# Minimum direct gap and volume per atom across crystals that contain selenium, calculated values

I ran r2SCAN calculations in GPAW 26.7.0 for 16 crystals that contain selenium and collected their minimum direct gap and volume per atom in the table below. I derived the mean atomic mass from each formula. It is not an output of the calculations.

| crystal | structure | minimum direct gap (eV) | volume per atom (Å³) | mean atomic mass (u) |
|---|---|---|---|---|
| HgCdSe2 | P3m1 | 0.2 | 29.290 | 117.74 |
| Mg2Hg4Se3S3 | P3m1 | 0.2 | 26.871 | 98.67 |
| LiBSe2 | R3m | 0.3 | 18.212 | 43.92 |
| InAgSe2 | I-42d | 0.4 | 28.056 | 95.16 |
| Pb2TeSe | Pm | 0.8 | 32.181 | 155.24 |
| ZnCdTeSe | Pmm2 | 1.0 | 28.446 | 96.09 |
| K2Ag2TeSe | P4mm | 1.1 | 28.152 | 83.42 |
| InTlSeS | R3m | 1.2 | 25.604 | 107.56 |
| MgZn2HgSe4 | Pmm2 | 1.3 | 25.159 | 83.94 |
| MgCdSe2 | R-3m | 1.4 | 21.780 | 73.66 |
| ZnPbTeSe | P3m1 | 1.4 | 32.619 | 119.79 |
| VCu3SeS3 | R3m | 1.5 | 20.172 | 52.09 |
| AlCuSe2 | I-42d | 1.5 | 21.719 | 62.12 |
| LiTaSe2 | P6_3/mmc | 1.5 | 18.097 | 86.46 |
| VTl3Se4 | I-43m | 1.8 | 29.751 | 122.50 |
| SnSeS | Cc | 1.9 | 30.510 | 76.58 |

Of all entries, ZnPbTeSe shows the largest volume per atom (32.619 Å³), while LiTaSe2 shows the smallest volume per atom (18.097 Å³). In general, a larger volume per atom goes with a higher mean atomic mass in this set, with some exceptions. Not every crystal fits. Compared with InTlSeS, SnSeS has a larger volume per atom (30.510 Å³ versus 25.604 Å³) but a lower mean atomic mass (76.58 u versus 107.56 u). MgCdSe2 and LiTaSe2 do not follow the tendency either. With 21.780 Å³ against 18.097 Å³, MgCdSe2 has the larger volume per atom, but its mean atomic mass is lower, at 73.66 u compared with 86.46 u for LiTaSe2.